The table lists 6 crystals of four elements with their effective hole mass and band gap, calculated with revTPSS in VASP. Before these calculations, the crystal structures had been relaxed with r2SCAN+rVV10. Only the mean atomic mass is taken from the formula. The other values are calculated.

| crystal | structure | mean atomic mass (u) | hole mass (mₑ) | band gap (eV) |
|---|---|---|---|---|
| HfPt2SnSe8 | P2/m | 109.9 | 0.47 | 0.33 |
| Mo4Te4Se3S | Cm | 96.9 | 1.70 | 0.56 |
| Sn4TeSeS2 | Pm | 93.2 | 0.66 | 0.37 |
| PtSnSe2S2 | C2/m | 89.3 | 0.40 | 0.46 |
| ScGe2SbS5 | P3m1 | 52.5 | 0.59 | 0.79 |
| AgCNO | Cm | 37.5 | 1.58 | 2.30 |

The mean atomic mass and the band gap tend to move in opposite directions: a higher mean atomic mass usually means a smaller band gap. The tendency does not hold for Mo4Te4Se3S and Sn4TeSeS2. Although Mo4Te4Se3S has the higher mean atomic mass, 96.9 u compared with 93.2 u, its band gap of 0.56 eV is larger than the 0.37 eV of Sn4TeSeS2. Of all entries, AgCNO has the largest band gap (2.30 eV) and HfPt2SnSe8 has the smallest (0.33 eV). Averaged over the 3 crystals that contain tin, the band gap is 0.39 eV. For the remaining crystals the mean is 1.22 eV.